The table below lists the distance to the site's neighbours, density of states near the Fermi level, substitution energy and change in volume per atom of 6 point defects in crystals that contain titanium, all calculated with PBE in CP2K 2026.2.

| crystal | crystal structure | defect | mean distance to neighbours (Å) | DOS within 0.4 eV of the Fermi level (states/eV per atom) | substitution energy (eV) | change in volume (%) |
|---|---|---|---|---|---|---|
| HfTiN2 | P4/mmm | Cl-doped, +2% biaxial strain in the (001) plane, cell of 32 atoms | 2.4388 | 0.425 | 5.2 | 1.17 |
| TiTaAl6 | Cmmm | Sn-doped, +1.5% biaxial strain in the (001) plane, cell of 32 atoms | 2.8881 | 0.298 | 1.3 | 0.80 |
| Sr2TiTaO6 | P4/mmm | Ba-doped, cell of 40 atoms | 2.8752 | 0.218 | 0.2 | 0.78 |
| TiNiSi2 | P4/mmm | Sc-doped, cell of 32 atoms | 2.6842 | 0.531 | 0.2 | 1.19 |
| Ti2CuS4 | spinel | Ga-doped, cell of 28 atoms | 2.3079 | 0.581 | 0.1 | 1.14 |
| TiN | NiAs type | O-doped, cell of 36 atoms | 2.1735 | 0.405 | −1.9 | 0.14 |

One trend stands out: when the density of states near the Fermi level is higher, the change in volume per atom is in most cases larger too. Not every pair follows it. Compare Ga-doped Ti2CuS4 and Cl-doped HfTiN2: the density of states near the Fermi level of Ga-doped Ti2CuS4 is 0.581 states/eV per atom, that of Cl-doped HfTiN2 is 0.425 states/eV per atom, but for the change in volume per atom we find 1.14 % for Ga-doped Ti2CuS4 and 1.17 % for Cl-doped HfTiN2, so the change in volume per atom of Ga-doped Ti2CuS4 is smaller. A quick scan shows that the change in volume per atom ranges from 0.14 % for O-doped TiN up to 1.19 % for Sc-doped TiNiSi2. Here every defect is neutral, and the energies assume that atoms are exchanged with the pure elements.